The 9 crystals of two elements in the table come with their volume per atom and minimum optical phonon frequency. These are PET-MAD-S 1.6 results from UPET.

| crystal | structure | volume per atom (Å³) | min. optical phonon at Γ (cm⁻¹) |
|---|---|---|---|
| CdSb2 | Pna2_1 | 35.7 | 29 |
| AuSb2 | Pa-3 | 25.7 | 40 |
| SiSn | Fmmm | 28.6 | 90 |
| InSn | NiAs type | 28.9 | 75 |
| LaSc3 | Fm-3m | 27.4 | 72 |
| ZrZn3 | Fm-3m | 16.0 | 142 |
| In2O3 | R-3c | 12.7 | 131 |
| NiSi | P2_13 | 11.2 | 113 |
| TaAs | WC type | 17.3 | 237 |

A larger volume per atom mostly goes with a lower minimum optical phonon frequency here. An example against the trend: TaAs has a volume per atom of 17.3 Å³, NiSi one of 11.2 Å³. The minimum optical phonon frequency of TaAs is 237 cm⁻¹, which is higher than 113 cm⁻¹ for NiSi. Likewise, SiSn and AuSb2 do not follow the tendency. The volume per atom is larger for SiSn (28.6 Å³) than for AuSb2 (25.7 Å³). The minimum optical phonon frequency of SiSn is nonetheless higher (90 cm⁻¹ vs. 40 cm⁻¹). The volume per atom ranges from 11.2 Å³ for NiSi to 35.7 Å³ for CdSb2.